**Ionisation energy, band gap and electron affinity of films with (001) faces**

We calculated the ionisation energy, band gap and electron affinity of 11 films with (001) faces with LDA. The runs were done in CP2K 2026.2. The table shows the results. The crystal structures were relaxed beforehand with a different method, PBE.

| crystal | crystal structure | film | ionisation energy (eV) | band gap (eV) | electron affinity (eV) |
|---|---|---|---|---|---|
| Ge(001) | P4_32_12 | 7.1 Å, H-capped | 4.83 | 1.437 | 3.39 |
| Si2Ge(001) | C2/m | 4.5 Å, H-capped | 4.89 | 1.740 | 3.15 |
| Si(001) | C2/m | 11.1 Å, H-capped | 4.96 | 1.073 | 3.88 |
| MgZnO2(001) | I4_1/amd | 8.6 Å | 4.98 | 1.174 | 3.81 |
| PbSeO3(001) | P2_1/m | 6.4 Å | 6.15 | 3.567 | 2.59 |
| ZrO2(001) | I4_1/amd | 13.5 Å | 6.26 | 2.911 | 3.35 |
| MgTi2O5(001) | Cmcm | 10.1 Å | 6.44 | 2.043 | 4.40 |
| TiO2(001) | I4_1/amd | 14.6 Å | 6.50 | 1.285 | 5.22 |
| ZrTiO4(001) | P2/c | 7.7 Å | 6.51 | 2.331 | 4.18 |
| Al2O3(001) | C2/m | 5.5 Å | 6.87 | 2.845 | 4.03 |
| MgGeO3(001) | C2/m | 11.8 Å | 7.22 | 2.209 | 5.01 |

Crystals with a higher ionisation energy mostly have a larger electron affinity. PbSeO3(001) is an exception. Its ionisation energy is higher than that of Ge(001) (6.15 eV against 4.83 eV). But its electron affinity is smaller: 2.59 eV against 3.39 eV.